Using MS2 as implemented in VASP 6.6.1, the volume per atom and density were calculated for 16 crystals of space group I4/mmm. The results are shown below.

| crystal | volume per atom (Å³) | density (g/cm³) |
|---|---|---|
| Au | 17.04 | 19.193 |
| CaCd2 | 25.00 | 5.865 |
| SrPd2Sb2 | 23.27 | 7.763 |
| CrN | 8.91 | 6.153 |
| Al2CoRu | 12.31 | 7.215 |
| BaRh2P2 | 19.52 | 6.893 |
| Al2CoCu | 11.96 | 6.126 |
| Ta2O5 | 18.83 | 5.567 |
| ThRu2Pb2 | 22.16 | 12.720 |
| SrPd2Ge2 | 19.69 | 7.518 |
| Rb2CdI4 | 45.96 | 4.083 |
| ZrCo2Si2 | 13.15 | 6.699 |
| P2SeO2 | 12.38 | 4.637 |
| MgZn2O3 | 9.60 | 5.853 |
| TlPd3 | 16.17 | 13.443 |
| Cu | 11.17 | 9.446 |

The highest density in the table is that of Au, at 19.193 g/cm³. At the other end stands Rb2CdI4, with 4.083 g/cm³. Knowing the volume per atom of a crystal here tells us little about its density. Density is the mean atomic mass divided by the volume per atom. With the mass in u and the volume in Å³, multiplying by 1.6605 gives the density in g/cm³.